### Worked example: effective electron mass and volume per atom for crystals that contain germanium

The table lists 17 crystals that contain germanium together with their effective electron mass and volume per atom. All values were calculated with r2SCAN in GPAW 26.7.0.

| crystal | electron mass (mₑ) | volume per atom (Å³) |
|---|---|---|
| TiSiGeO6 (P2) | 3.21 | 16.7 |
| K2GeF6 (Fm-3m) | 0.66 | 15.0 |
| SiGeO4 (P312) | 0.58 | 16.5 |
| SiGeO4 (I-4) | 0.54 | 15.3 |
| Si2GeO6 (C2) | 0.52 | 12.9 |
| GeClF (P4/nmm) | 0.51 | 17.2 |
| Si3Ge2CN8 (Pm) | 0.49 | 10.4 |
| Si3GeO8 (C2/m) | 0.48 | 8.2 |
| Si3Ge3N8 (P-6) | 0.36 | 11.4 |
| AlGeP (P3m1) | 0.35 | 21.4 |
| K2GeSnI6 (Pm) | 0.35 | 43.8 |
| CaMgGe (half-Heusler) | 0.35 | 25.8 |
| SiGe (wurtzite) | 0.28 | 21.4 |
| GeO2 (rutile) | 0.25 | 9.3 |
| CaCu2GeSe4 (I-42m) | 0.18 | 24.0 |
| MgGeN2 (P3m1) | 0.16 | 12.0 |
| MgGeN2 (R3m) | 0.16 | 12.0 |

Compare TiSiGeO6 and SiGeO4 (P312). Their volumes per atom are nearly equal, 16.7 Å³ and 16.5 Å³. Their effective electron masses differ clearly, 3.21 mₑ against 0.58 mₑ. We look for a trend between the volume per atom and the effective electron mass. This table shows none.